### Calculated effective electron mass and volume per atom of crystals of space group P6_3/mmc that contain oxygen

Listed here are 10 crystals of space group P6_3/mmc that contain oxygen together with their effective electron mass and volume per atom, each obtained from a PBEsol calculation in ABINIT.

```
crystal	electron mass (mₑ)	volume per atom (Å³)
CsO	0.894	24.7
GaInO3	0.192	11.6
RbMgBO3	0.412	11.6
ScInO3	0.294	12.7
LiYO2	0.500	14.8
K3Mo2ClO7	3.205	18.1
Zn2Al2O5	0.296	10.2
KO	0.997	17.7
RbO	1.252	20.8
ScAlO3	0.738	11.0
```

Taken as a whole, the table shows a tendency for the volume per atom to be larger in crystals whose effective electron mass is larger. For ScAlO3 (effective electron mass 0.738 mₑ, volume per atom 11.0 Å³) and ScInO3 (effective electron mass 0.294 mₑ, volume per atom 12.7 Å³), the tendency fails: the larger effective electron mass belongs to ScAlO3, yet its volume per atom is smaller. CsO shows the largest volume per atom in the table (24.7 Å³), while the smallest belongs to Zn2Al2O5 (10.2 Å³). The series KO 17.7 Å³, RbO 20.8 Å³, CsO 24.7 Å³ replaces one element by the next heavier one in its group, and the volume per atom increases each time.